The table below gives the lattice parameters a of 9 crystals of space group P4_2/nmc that contain boron, as calculated with PBE in VASP 6.6.1. The column with the mean atomic mass is given by the formula alone and is not a calculated result.

| crystal | mean atomic mass (u) | a (Å) |
|---|---|---|
| LuCo4B4 | 50 | 4.977 |
| TmCo4B4 | 50 | 4.986 |
| ErCo4B4 | 50 | 4.991 |
| DyCo4B4 | 49 | 5.002 |
| DyNi4B4 | 49 | 5.042 |
| TbCo4B4 | 49 | 5.008 |
| GdCo4B4 | 48 | 5.017 |
| YCo4B4 | 41 | 5.004 |
| YNi4B4 | 41 | 5.045 |

The lattice parameter a is largest for YNi4B4 (5.045 Å) and smallest for LuCo4B4 (4.977 Å). A tendency can be seen for the mean atomic mass to be lower where the lattice parameter a is larger. An exception is seen with DyNi4B4 and YCo4B4: DyNi4B4 has the larger lattice parameter a (5.042 Å against 5.004 Å), yet its mean atomic mass (49 u) is higher than that of YCo4B4 (41 u).